Mean nearest-neighbour distance and formation energy in a set of crystals of space group F-43m

Below are 11 crystals of space group F-43m. Their mean nearest-neighbour distance and formation energy come from PET-OMat-S calculations carried out in UPET.

```
crystal	mean nearest-neighbour distance (Å)	formation energy (eV/atom)
LiScAuSn	2.90	-0.531
Li2GaRh	2.60	-0.482
Co5CuS8	2.21	-0.429
ZrNi5	2.49	-0.327
HfTiFe4	2.56	-0.305
LiAlAgAu	2.76	-0.268
ScAlCdAg	2.92	-0.219
ZnNiAuPt	2.66	-0.188
Mg2InTl	3.22	0.026
Cu2AgSn	2.77	0.118
CoNi2Ru	2.49	0.223
```

The formation energy does not follow the mean nearest-neighbour distance in any clear way here. The 3 crystals that contain lithium have a mean formation energy of −0.427 eV/atom, the others one of −0.138 eV/atom. CoNi2Ru has the highest formation energy in the table, 0.223 eV/atom, and LiScAuSn the lowest, −0.531 eV/atom. These results say nothing about whether each crystal can be made. Several exist only as calculated structures.